### Computed minimum direct gap and mean nearest-neighbour distance of crystals that contain mercury

Using CP2K 2026.2 with PBE+D4, we calculated the minimum direct gap and mean nearest-neighbour distance of 17 crystals that contain mercury, and the results are collected in the table. Only the formula is needed for the mean atomic mass, so it is not a result of the calculations.

| crystal | structure | mean atomic mass (u) | minimum direct gap (eV) | mean nearest-neighbour distance (Å) |
|---|---|---|---|---|
| HgAs2O6 | P-31m | 49.60 | 1.13 | 1.93 |
| MgHgS2 | P-4m2 | 72.25 | 1.08 | 2.49 |
| BaHgCl2F2 | R-3m | 74.47 | 1.95 | 2.44 |
| Zn3HgSe2S2 | P3m1 | 77.35 | 0.73 | 2.42 |
| CsHgF3 | cubic perovskite | 78.10 | 2.40 | 2.52 |
| HgF2 | rutile | 79.53 | 1.08 | 2.16 |
| ZnHgS2 | P-4m2 | 82.52 | 0.52 | 2.40 |
| Cd3HgS4 | Pm | 83.26 | 0.65 | 2.55 |
| Zn2HgSe2S | I-4m2 | 86.89 | 0.39 | 2.45 |
| CdHgS2 | P-4m2 | 94.28 | 0.27 | 2.55 |
| Cd2HgSeS2 | P3m1 | 94.75 | 0.18 | 2.57 |
| Cd3HgSe2S2 | P3m1 | 94.99 | 0.26 | 2.60 |
| Cd3HgSe4 | Pm | 106.71 | 0.16 | 2.66 |
| HgO | Pnma | 108.29 | 1.39 | 2.08 |
| Zn3CdHgTe5 | Cm | 114.71 | 0.53 | 2.68 |
| HgZnTe2 | P-4m2 | 130.29 | 0.22 | 2.71 |
| Cd3HgTe4 | Pm | 131.03 | 0.35 | 2.84 |

Across the table, minimum direct gap mostly falls as mean nearest-neighbour distance increases, so a larger mean nearest-neighbour distance tends to mean a smaller minimum direct gap. For CsHgF3 (mean nearest-neighbour distance 2.52 Å, minimum direct gap 2.40 eV) and ZnHgS2 (mean nearest-neighbour distance 2.40 Å, minimum direct gap 0.52 eV), the tendency fails: the larger mean nearest-neighbour distance belongs to CsHgF3, yet its minimum direct gap is larger.